Crystals of space group Im-3m that contain nickel: lattice parameter a and density

Listed are 11 crystals of space group Im-3m that contain nickel together with their lattice parameter a and density. The numbers come from calculations with PBEsol, run in GPAW. The mean atomic mass in the table is taken from the formula, not from the calculations.

| crystal | mean atomic mass (u) | a (Å) | density (g/cm³) |
|---|---|---|---|
| NiAu4 | 169.31 | 5.721 | 15.02 |
| NiHg4 | 172.21 | 6.031 | 13.03 |
| Hf4Ni7Ge6 | 91.80 | 7.820 | 10.84 |
| Ni7Ru | 63.99 | 5.597 | 9.70 |
| Cd4Ni | 101.67 | 5.958 | 7.98 |
| Ti3Ni5 | 54.63 | 5.811 | 7.40 |
| Zn4Ni | 64.04 | 5.437 | 6.62 |
| Ti3AlNi4 | 50.67 | 5.899 | 6.56 |
| Al4Co3Ni | 42.93 | 5.683 | 6.21 |
| Al4CoNi3 | 42.87 | 5.720 | 6.08 |
| K4Mg3NiF12 | 25.80 | 7.986 | 3.37 |

The lattice parameter a spans a range from 5.437 Å for Zn4Ni up to 7.986 Å for K4Mg3NiF12, which mark the smallest and largest values in the set. There is no clear trend linking the mean atomic mass to the lattice parameter a in this set.